Listed below are the minimum direct gap and effective electron mass of 7 crystals that contain oxygen. None of the values is taken from experiment: each was calculated with revPBE, with Quantum ESPRESSO used for the runs. All structures used here had been relaxed beforehand, with PBEsol.

```
crystal     structure  minimum direct gap (eV)  electron mass (mₑ)
HfGeO4          P-4m2                    1.215                0.26
Ba3ZrTi2O9     P4/mmm                    2.021                0.67
LaAl2BiO6       I-42m                    2.754                0.31
MgSnO3            R-3                    3.093                0.31
BaSrZr2O6        Amm2                    3.630                0.54
Li4YTaO6           C2                    4.140                0.88
SrCaHf2O6        Amm2                    4.386                0.74
```

As a rule, though not without exceptions, the effective electron mass is larger for those crystals whose minimum direct gap is larger. The trend does not hold for MgSnO3 and Ba3ZrTi2O9: although MgSnO3 has the larger minimum direct gap of the two (3.093 eV against 2.021 eV), its effective electron mass of 0.31 mₑ is smaller than the 0.67 mₑ of Ba3ZrTi2O9. The largest effective electron mass in the table is found for Li4YTaO6, at 0.88 mₑ, and the smallest effective electron mass for HfGeO4, at 0.26 mₑ.